Crystals that contain carbon: calculated formation energies

Listed below are 13 crystals that contain carbon together with their formation energies. These values were obtained from calculations with r2SCAN performed in VASP 6.6.1. Values of the mean atomic mass were taken from the chemical formula and did not come from the calculations.

```
crystal      structure  formation energy (eV/atom)  mean atomic mass (u)
Hf4Nb3C7          C2/m                      -0.997                  76.9
Si3Ge2C         Cmc2_1                       0.076                  40.3
Ga2CS             P3m1                      -0.166                  45.9
Ni3Pd3C2            C2                       0.136                  64.9
Mo2C             P-31m                      -0.151                  68.0
Zr3HfSi2C2          Pm                      -0.497                  66.5
Hf4Nb2CN5        P-3m1                      -1.579                  81.8
Ta3Nb4VC5N3         Cm                      -0.677                  66.7
Si9GeSnC            Cm                       0.226                  38.0
Si3GeSnC3           Pm                       0.269                  39.0
ZrSi5Ge4C2          Cm                       0.097                  45.5
HfTa2NbC4           Cm                      -0.857                  85.2
Si3Ge4Sn2C        Imm2                       0.287                  62.4
```

The highest formation energy in the table was found for Si3Ge4Sn2C (0.287 eV/atom), the lowest for Hf4Nb2CN5 (-1.579 eV/atom). The formation energy and the mean atomic mass tended to move in opposite directions: where the formation energy was higher, the mean atomic mass was usually lower. This did not hold for Si3Ge4Sn2C and Si3Ge2C. The formation energy of Si3Ge4Sn2C, 0.287 eV/atom, exceeded that of Si3Ge2C, 0.076 eV/atom, but the mean atomic mass of Si3Ge4Sn2C was higher, at 62.4 u against 40.3 u. Ni3Pd3C2 and Ga2CS also departed from the tendency: the formation energy of Ni3Pd3C2 was higher (0.136 eV/atom compared with -0.166 eV/atom), but its mean atomic mass (64.9 u) was higher than the mean atomic mass of Ga2CS (45.9 u).